Nitrogen vacancies and their outward shift of the neighbours and defect formation energy

Listed here are 9 nitrogen vacancies with their outward shift of the neighbours and defect formation energy. The values come from calculations with PBEsol, run in VASP 6.6.1.

| crystal | crystal structure | defect | mean outward shift of neighbours (Å) | defect formation energy (eV) |
|---|---|---|---|---|
| Y2ScAlN4 | R3m | N vacancy (next to 6 Y), cell of 31 atoms | 0.05 | 3.8 |
| ZnGeN2 | R3m | N vacancy (next to 1 Ge and 3 Zn), cell of 27 atoms | -0.05 | 1.1 |
| ScAl2In3N6 | P3m1 | N vacancy (site 6 of 6), cell of 35 atoms | -0.09 | 1.5 |
| YSc2N3 | P2/m | N vacancy (site 3 of 4), cell of 23 atoms | 0.07 | 3.5 |
| Si2GeSn3N8 | Imm2 | N vacancy (next to 1 Ge, 1 Si and 2 Sn), cell of 27 atoms | 0.00 | 1.8 |
| Al2GaN3 | P3m1 | N vacancy (site 3 of 6), cell of 47 atoms | -0.04 | 5.4 |
| TaNb4N5 | P-6m2 | N vacancy (site 3 of 3), cell of 39 atoms | 0.01 | 4.9 |
| Si3Ge3N8 | Pm | N vacancy (site 2 of 8), cell of 27 atoms | -0.10 | 4.4 |
| Al2Ga4P3N3 | P3m1 | N vacancy (site 1 of 3), cell of 35 atoms | -0.10 | 2.0 |

Split by whether they contain scandium, the crystals give mean outward shifts of the neighbours of 0.01 Å for the 3 that do and -0.05 Å for the others. Across these crystals, defect formation energies and outward shifts of the neighbours vary without evident connection. Neutral defects are assumed throughout, with energies for atoms exchanged with the pure elements.